# Table of minimum direct gap, ionisation energy and surface energy, films with (11-20) faces

Below are 18 films with (11-20) faces. For each, minimum direct gap, ionisation energy and surface energy were calculated with PBEsol, using GPAW 26.7.0.

```
crystal,crystal structure,film,minimum direct gap (eV),ionisation energy (eV),surface energy (J/m²)
LaAgF4(11-20),R-3m,4.1 Å,3.740,6.73,0.33
MgZn2S3(11-20),P3m1,7.7 Å,2.678,6.15,0.54
AlIn3P4(11-20),P3m1,8.1 Å,1.732,5.52,0.64
MgZnCdO3(11-20),P3m1,5.0 Å,1.647,5.65,1.01
ZnHgS2(11-20),P3m1,7.9 Å,1.565,5.93,0.26
GaInBiAs(11-20),R3m,4.4 Å,1.362,4.75,0.39
MgCdSe2(11-20),R-3m,3.9 Å,1.238,5.29,0.47
In3AsP2(11-20),P3m1,8.4 Å,1.121,5.13,0.62
Pb2SeS(11-20),P3m1,8.4 Å,0.987,4.48,0.33
In2BAs3(11-20),P3m1,8.0 Å,0.852,4.85,0.23
CaZnCdSb2(11-20),P3m1,9.1 Å,0.727,4.10,0.52
InCuSe2(11-20),P3m1,8.1 Å,0.694,5.12,0.32
GaInBiSb(11-20),R3m,9.1 Å,0.554,4.38,0.37
Mg4InSb(11-20),R-3m,4.8 Å,0.522,3.69,0.58
SrCd2SbP(11-20),P3m1,9.0 Å,0.508,4.08,0.57
MgSnN2(11-20),R3m,6.8 Å,0.425,5.12,1.43
In2PN(11-20),P3m1,9.5 Å,0.407,5.07,0.45
InCuO2(11-20),P6_3/mmc,5.0 Å,0.336,4.65,0.99
```

The minimum direct gap is largest for LaAgF4(11-20) (3.740 eV) and smallest for InCuO2(11-20) (0.336 eV). A higher ionisation energy mostly goes with a larger minimum direct gap. Compare In2PN(11-20) and CaZnCdSb2(11-20). For In2PN(11-20), the ionisation energy is 5.07 eV, for CaZnCdSb2(11-20) it is 4.10 eV. So the ionisation energy of In2PN(11-20) is higher. But the minimum direct gap of In2PN(11-20), 0.407 eV, is smaller than that of CaZnCdSb2(11-20), 0.727 eV. MgSnN2(11-20) and Pb2SeS(11-20) form a further exception. MgSnN2(11-20) has the higher ionisation energy (5.12 eV, with 4.48 eV for Pb2SeS(11-20)). Its minimum direct gap is nevertheless smaller (0.425 eV, with 0.987 eV for Pb2SeS(11-20)).